For 10 point defects in crystals that contain sulfur, the maximum atomic spin moment and gap between filled and empty levels were calculated with LAK. The calculations were done in VASP 6.6.1. The table shows the results. The crystal structures had been relaxed with PBEsol before these calculations.

\begin{tabular}{lrrrr}
\hline
crystal & crystal structure & defect & max. spin moment of an atom (μB) & gap between filled and empty levels (eV) \\
\hline
CrAuS2 & R-3m & Cr-on-Au antisite, cell of 32 atoms & 4.1 & 0.48 \\
MnS & R-3m & O-doped, cell of 28 atoms & 4.3 & 1.79 \\
Mg3Zn3Se4S2 & P-4m2 & 16.7\% Fe & 3.4 & 0.92 \\
SiGeS4 & I-4 & As-doped, cell of 30 atoms & 0.4 & 1.52 \\
CrAgS2 & R3m & S-on-Ag antisite, −2\% biaxial strain in the (0001) plane, cell of 28 atoms & 3.0 & 0.00 \\
ZnS & P4\_2/mnm & H interstitial, cell of 33 atoms & 0.3 & 1.13 \\
Bi2SO2 & I4/mmm & N-doped, cell of 25 atoms & 0.1 & 0.00 \\
MoS2 & – & 12.5\% Sb, sheet & 0.2 & 0.00 \\
Zn5TeS4 & I-4m2 & 25\% I & 0.3 & 0.00 \\
ZnGa2S4 & I-4 & Zn vacancy, cell of 34 atoms & 0.2 & 0.00 \\
\hline
\end{tabular}

Crystals with a larger maximum atomic spin moment tend to have a larger gap between filled and empty levels as well. This is a general trend and not a strict rule. The trend does not hold for the Cr-on-Au antisite in CrAuS2 and As-doped SiGeS4. The Cr-on-Au antisite in CrAuS2 has a maximum atomic spin moment of 4.1 μB, while As-doped SiGeS4 has 0.4 μB. However, the Cr-on-Au antisite in CrAuS2 has a gap between filled and empty levels of 0.48 eV, which is smaller than the 1.52 eV of As-doped SiGeS4.